# Sheets that contain bismuth: band gap and electron affinity

The band gap and electron affinity shown for these 8 sheets that contain bismuth come from HSEsol calculations run in VASP. Structural relaxation preceded these calculations and used PBE.

\begin{tabular}{lrr}
\hline
crystal & band gap (eV) & electron affinity (eV) \\
\hline
BiSbI6 & 2.87 & 4.04 \\
Bi2Se3 & 1.37 & 5.15 \\
BaBi2O4 & 3.98 & 1.72 \\
BiSbBr6 & 3.22 & 4.30 \\
SrBi2O4 & 3.88 & 1.79 \\
LaBiS2O & 1.32 & 4.37 \\
Bi2Sb2Te3SeS2 & 0.94 & 4.82 \\
BiSb3Te2Se2S2 & 1.33 & 4.88 \\
\hline
\end{tabular}

The band gap mostly falls as the electron affinity rises across the table. Bi2Se3 runs against this: its electron affinity is larger than that of LaBiS2O (5.15 eV against 4.37 eV), yet its band gap is larger (1.37 eV against 1.32 eV).